### Computed minimum direct gap, maximum zone-centre phonon frequency without LO shift and lattice parameter a of selected crystals of space group P4/mmm that contain phosphorus

This table gives calculated values of the minimum direct gap, maximum zone-centre phonon frequency without LO shift and lattice parameter a for 6 crystals of space group P4/mmm that contain phosphorus. All calculations were carried out with r2SCAN in VASP 6.6.1.

| crystal | minimum direct gap (eV) | max. phonon at Γ, no LO shift (cm⁻¹) | a (Å) |
|---|---|---|---|
| CsCd4P3 | 0.772 | 265.4 | 4.44 |
| CsMg4As2P | 1.738 | 325.9 | 4.43 |
| RbMg4As2P | 1.772 | 327.3 | 4.41 |
| KMg4As2P | 1.738 | 328.2 | 4.39 |
| CsMg4P3 | 1.863 | 367.0 | 4.37 |
| CsBe4P3 | 1.214 | 616.3 | 3.68 |

Of the crystals in the table, CsBe4P3 has the highest maximum zone-centre phonon frequency without LO shift (616.3 cm⁻¹) and CsCd4P3 the lowest maximum zone-centre phonon frequency without LO shift (265.4 cm⁻¹). If the crystals are sorted by lattice parameter a, they fall in exactly the reverse order to that obtained when sorting by maximum zone-centre phonon frequency without LO shift, without exception.